Tabulated minimum direct gap and surface energy of films that contain lithium

For 8 films that contain lithium, the minimum direct gap and surface energy were calculated with PBE in VASP 6.6.1. The values are collected in the following table.

| crystal | crystal structure | film | minimum direct gap (eV) | surface energy (J/m²) |
|---|---|---|---|---|
| Li3P(11-20) | P6_3/mmc | 6.3 Å | 0.99 | 0.8 |
| LiInO2(001) | I4_1/amd | 9.5 Å | 1.59 | 0.7 |
| Na2LiGaAs2(110) | Cmce | 9.2 Å | 0.88 | 0.5 |
| LiGaS2(110) | I-42d | 10.0 Å | 2.73 | 0.5 |
| LiInSe2(010) | Pna2_1 | 12.8 Å | 1.79 | 0.3 |
| Li2AgBr3(010) | C2/m | 18.0 Å | 2.45 | 0.2 |
| LiPbIO(010) | C2/m | 4.1 Å | 3.10 | 0.2 |
| Cs2LiCl3(110) | Cmcm | 12.6 Å | 4.34 | 0.2 |

For most pairs of crystals, the one with the higher surface energy has the smaller minimum direct gap. The comparison of LiInO2(001) with Na2LiGaAs2(110) departs from the trend: the surface energy is 0.7 J/m² for LiInO2(001) and 0.5 J/m² for Na2LiGaAs2(110), but the minimum direct gap is 1.59 eV and 0.88 eV, so LiInO2(001) has the larger value.